Crystals that contain aluminium: bulk moduli

For 11 crystals that contain aluminium, the bulk moduli were calculated with PBE+D3(BJ), using the unnamed plane-wave code. The results are given in the following table. The mean atomic mass given in the table was not a result of the calculations but followed directly from the chemical formula.

| crystal | structure | bulk modulus (GPa) | mean atomic mass (u) |
|---|---|---|---|
| RuAl | CsCl type | 219 | 64.03 |
| ZnAl2O4 | spinel | 197 | 26.19 |
| CoAl | CsCl type | 194 | 42.96 |
| FeAl | CsCl type | 193 | 41.41 |
| MgAl2O4 | spinel | 189 | 20.32 |
| CdAl2O4 | spinel | 181 | 32.91 |
| NiAl | CsCl type | 173 | 42.84 |
| PtAl2 | fluorite | 140 | 83.01 |
| TiAl3 | I4/mmm | 115 | 32.20 |
| Al2Cu | I4/mcm | 111 | 39.17 |
| AlCl3 | C2/m | 16 | 33.33 |

Ordering the crystals by mean atomic mass did not bring their bulk modulus into any evident pattern. The bulk modulus was highest for RuAl, at 219 GPa, and lowest for AlCl3, at 16 GPa.